The table below lists the maximum atomic spin moment and gap between filled and empty levels of 8 point defects in crystals that contain zirconium, all calculated with r2SCAN in VASP.

| crystal | crystal structure | defect | max. spin moment of an atom (μB) | gap between filled and empty levels (eV) |
|---|---|---|---|---|
| Zr4BrN4Cl3 | – | Cl vacancy (site 1 of 2), sheet, cell of 35 atoms | 0.14 | 0.159 |
| ZrHf2GeO8 | I-42m | F interstitial, cell of 25 atoms | 0.21 | 0.019 |
| Zr3GeO8 | I-42m | P-doped, cell of 24 atoms | 0.34 | 1.032 |
| ZrSiO4 | C2 | 16.7% Ga | 0.42 | 1.472 |
| Sr2ZrTiO6 | I4/m | Zr-on-Sr antisite, cell of 40 atoms | 0.66 | 0.042 |
| ZrZnF6 | Fm-3m | 16.7% O | 0.76 | 0.000 |
| ZrTiPb2O6 | I4mm | 16.7% F | 0.78 | 0.000 |
| ZrMnF6 | Fm-3m | Mn vacancy, cell of 31 atoms | 4.07 | 0.000 |

There is a tendency in the table: a larger maximum atomic spin moment mostly comes with a smaller gap between filled and empty levels. An example that breaks the trend is ZrSiO4 with 16.7% Ga, which has a larger maximum atomic spin moment than the Cl vacancy in Zr4BrN4Cl3 (0.42 μB and 0.14 μB) but a gap between filled and empty levels that is larger (1.472 eV and 0.159 eV).

Sorted from the largest maximum atomic spin moment to the smallest maximum atomic spin moment, the list starts with the Mn vacancy in ZrMnF6 at 4.07 μB and ends with the Cl vacancy in Zr4BrN4Cl3 at 0.14 μB. For the 5 crystals that contain oxygen, the maximum atomic spin moment averages 0.48 μB, compared with 1.66 μB for all the others.